## Computed values for crystals of the Cu3Au type: mean nearest-neighbour distance and bulk modulus

The table below covers 10 crystals of the Cu3Au type. For each one it gives the mean nearest-neighbour distance and bulk modulus as I computed them with SevenNet-l3i5 in SevenNet.

<table>
<tr><th>crystal</th><th>mean nearest-neighbour distance (Å)</th><th>bulk modulus (GPa)</th></tr>
<tr><td>Mn3Pd</td><td>2.5624</td><td>302.6</td></tr>
<tr><td>FeIr3</td><td>2.6931</td><td>286.1</td></tr>
<tr><td>Ni3Ir</td><td>2.5444</td><td>254.0</td></tr>
<tr><td>TiNi3</td><td>2.5501</td><td>223.8</td></tr>
<tr><td>AgPt3</td><td>2.8341</td><td>196.3</td></tr>
<tr><td>ZrNi3</td><td>2.6494</td><td>194.1</td></tr>
<tr><td>Mn3Sb</td><td>2.6959</td><td>189.1</td></tr>
<tr><td>CuAu3</td><td>2.8669</td><td>135.8</td></tr>
<tr><td>ScIn3</td><td>3.2077</td><td>58.4</td></tr>
<tr><td>SrCa3</td><td>4.0029</td><td>13.9</td></tr>
</table>

Crystals with a larger mean nearest-neighbour distance mostly have a lower bulk modulus, though not in every case. One case that doesn't fit is Mn3Pd compared with Ni3Ir. The mean nearest-neighbour distance of Mn3Pd is 2.5624 Å and that of Ni3Ir is 2.5444 Å, but the bulk modulus of Mn3Pd (302.6 GPa) is higher than the 254.0 GPa of Ni3Ir.